# Comparing band gap, effective electron mass, formation energy and volume per atom across crystals that contain gallium

This table gives calculated band gap, effective electron mass, formation energy and volume per atom for 9 crystals that contain gallium. All values come from PBEsol calculations that we run in VASP.

\begin{tabular}{lrrrrr}
\hline
crystal & structure & band gap (eV) & electron mass (mₑ) & formation energy (eV/atom) & volume per atom (Å³) \\
\hline
LiGaF4 & P-43m & 5.57 & 0.72 & -2.657 & 12.57 \\
GaIn2AsP2 & Cc & 0.59 & 0.05 & -0.246 & 24.31 \\
Ga4InP5 & R3m & 1.10 & 0.13 & -0.341 & 21.10 \\
GdGa3O6 & Cm & 2.05 & 0.26 & -2.281 & 12.10 \\
Zn2Al2GaInO8 & C2/m & 2.46 & 0.27 & -2.197 & 10.51 \\
Ga2InAsP2 & Cm & 0.81 & 0.06 & -0.303 & 22.58 \\
Ga3As2PO12 & C2 & 3.37 & 0.49 & -1.764 & 13.56 \\
Ba3TaGa3Si2O14 & P321 & 3.80 & 0.55 & -2.743 & 14.24 \\
Sc3AlGa4O12 & R3 & 4.14 & 0.43 & -2.695 & 10.26 \\
\hline
\end{tabular}

- Crystals with a larger effective electron mass tend to have a larger band gap as well.
- Ga3As2PO12 does not follow this trend. Its effective electron mass is larger than that of Sc3AlGa4O12 (0.49 mₑ against 0.43 mₑ), but its band gap is smaller (3.37 eV against 4.14 eV).
- At 0.72 mₑ, the effective electron mass of LiGaF4 is the largest effective electron mass in the table. The smallest effective electron mass belongs to GaIn2AsP2, with 0.05 mₑ.
- Averaged over the 4 crystals that contain indium, the effective electron mass is 0.13 mₑ. For the remaining crystals, the mean is 0.49 mₑ.